Calculated mean nearest-neighbour distance, formation energy and density for crystals of three elements

For 7 crystals of three elements, we calculated the mean nearest-neighbour distance, formation energy and density with MACE-MPA-0, using MACE. The results are collected in the following table. The column with the mean atomic mass needs no calculation, since the formula alone determines it.

```
crystal,mean nearest-neighbour distance (Å),mean atomic mass (u),formation energy (eV/atom),density (g/cm³)
SnPbO3 (Amm2),2.12,74.78,-1.5302,8.662
Sn2Pb3Se5 (R-3m),3.06,125.39,-0.5186,7.143
ZnCdO2 (P3m1),2.05,52.45,-1.3140,5.972
LaTeCl (Pnma),3.12,100.65,-2.0697,5.820
Zn3CdTe4 (Amm2),2.71,102.37,-0.4825,5.390
LiCoAs (P4/nmm),2.47,46.93,-0.5021,5.284
SrTiO3 (P3m1),2.11,36.70,-2.8865,4.718
```

- In most cases, the crystal with the larger mean nearest-neighbour distance also has the higher mean atomic mass.
- LaTeCl and Sn2Pb3Se5 go against this tendency. With a mean nearest-neighbour distance of 3.12 Å, LaTeCl is above Sn2Pb3Se5 (3.06 Å), while the mean atomic mass of LaTeCl, 100.65 u, is lower than that of Sn2Pb3Se5, 125.39 u.
- The mean nearest-neighbour distance is largest for LaTeCl (3.12 Å) and smallest for ZnCdO2 (2.05 Å).
- SnPbO3 and SrTiO3 have nearly the same mean nearest-neighbour distance (2.12 Å and 2.11 Å), but clearly different values of the mean atomic mass: 74.78 u and 36.70 u.